## The shear modulus, elastic constant C11 and elastic constant C12 of crystals that contain titanium

Below are calculated values for 6 crystals that contain titanium. The table gives the shear modulus, elastic constant C11 and elastic constant C12, computed with rSCAN in VASP.

```
crystal,structure,shear modulus (GPa),C11 (GPa),C12 (GPa)
TiC,zinc blende,47,206.86,158
TiPtGe,half-Heusler,75,226.28,143
TiPd3,Cu3Au type,95,290.53,156
TiPt3,Cu3Au type,116,365.89,204
Ti3AuC,Pm-3m,122,390.01,81
TiN,rock salt,201,643.37,146
```

Sorted by shear modulus, the crystals stand in exactly the same order as sorted by elastic constant C11. TiN has the highest shear modulus in the table, 201 GPa. TiC has the lowest, 47 GPa.